## Calculated work function, band gap, surface energy and mean nearest-neighbour distance for films that contain indium

Below are the work function, band gap, surface energy and mean nearest-neighbour distance of 15 films that contain indium, all calculated with LDA using VASP.

```
crystal,crystal structure,film,work function (eV),band gap (eV),surface energy (J/m²),mean nearest-neighbour distance (Å)
InPt2As(100),Pmn2_1,7.4 Å,4.85,0.000,1.3,2.50
InNiCu(11-20),P3m1,8.4 Å,4.74,0.000,1.3,2.49
InNi(10-10),P6/mmm,14.8 Å,4.65,0.000,1.7,2.53
InAlN2(11-20),R-3m,7.6 Å,4.59,0.000,2.2,2.03
InIrBi(110),half-Heusler,6.8 Å,4.59,0.000,1.0,2.72
In2CuIrSn2(11-20),R-3m,4.5 Å,4.58,0.000,1.0,2.65
GaInTe2(11-20),R-3m,6.3 Å,4.57,0.000,0.5,2.78
InPd2As(100),Pmn2_1,3.5 Å,4.51,0.000,1.1,2.48
ScInN2(010),C2/m,8.0 Å,4.51,0.000,2.5,2.16
In3Ni2(0001),P-3m1,15.7 Å,4.49,0.000,1.3,2.60
Sc2InN3(100),C2/m,14.2 Å,4.38,0.000,2.5,2.17
InAg2(11-20),R3m,9.1 Å,4.36,0.000,0.8,2.76
InCdAg(110),Fmmm,4.7 Å,4.31,0.000,0.8,2.78
LuIn3(111),Cu3Au type,7.7 Å,4.24,0.000,0.9,3.10
Li5InTl(11-20),R3m,4.6 Å,3.16,0.000,0.7,2.72
```

At the top of the mean nearest-neighbour distance range is LuIn3(111) with 3.10 Å, and at the bottom is InAlN2(11-20) with 2.03 Å. Crystals with a higher surface energy mostly have a smaller mean nearest-neighbour distance. Against this trend, InNi(10-10) has a mean nearest-neighbour distance of 2.53 Å, which is larger than the 2.48 Å of InPd2As(100), although its surface energy of 1.7 J/m² is higher than the 1.1 J/m² of InPd2As(100).